## Table of formation energy, bulk modulus and mean nearest-neighbour distance for crystals of three elements

For 17 crystals of three elements, the formation energy, bulk modulus and mean nearest-neighbour distance were calculated with PBE, using the unnamed plane-wave code, and the results are collected in the following table. Of the quantities listed, only the mean atomic mass is obtained from the formula rather than from the calculations.

```
crystal            formation energy (eV/atom)  bulk modulus (GPa)  mean atomic mass (u)  mean nearest-neighbour distance (Å)
Ti4SeS7 (R3m)                           -1.26                  43                 41.24                                2.406
Nb3CN2 (C2/m)                           -0.88                 297                 53.12                                2.194
NbAlMo2 (Heusler)                       -0.04                 193                 77.95                                2.754
Ni3HgO4 (Pm-3n)                         -0.51                 179                 55.08                                2.013
Y4P3F3 (P2/m)                           -2.39                  71                 50.55                                2.355
GaIn4Sb5 (R3m)                          -0.12                  38                113.78                                2.817
Li2PtSb (F-43m)                         -0.67                  79                 82.68                                2.754
Al2CoRu (P4/mmm)                        -0.61                 191                 53.49                                2.545
Mg3ZnIn2 (P-62m)                        -0.04                  40                 61.32                                3.020
HfTa3C4 (Pm-3m)                         -0.75                 303                 96.17                                2.257
SiSnC2 (P6_3mc)                          0.41                 158                 42.70                                1.966
Al6As5P (P31m)                          -0.51                  70                 47.29                                2.442
In4As3P (P-43m)                         -0.24                  51                 89.38                                2.632
In4AuPt (R-3m)                          -0.36                  69                141.89                                2.806
Al3GaO6 (R3)                            -2.68                 222                 24.67                                1.887
Cd3Ni3Au2 (Pmmm)                         0.00                 118                113.41                                2.751
NbSiC2 (P3m1)                            0.00                 194                 36.25                                1.975
```

A tendency can be seen in the table: a larger mean nearest-neighbour distance mostly comes with a lower bulk modulus. NbAlMo2 and Y4P3F3 form an exception: with mean nearest-neighbour distance values of 2.754 Å and 2.355 Å, the bulk modulus of NbAlMo2 (193 GPa) is higher than that of Y4P3F3 (71 GPa). HfTa3C4 shows the highest bulk modulus in the table (303 GPa), while the lowest belongs to GaIn4Sb5 (38 GPa).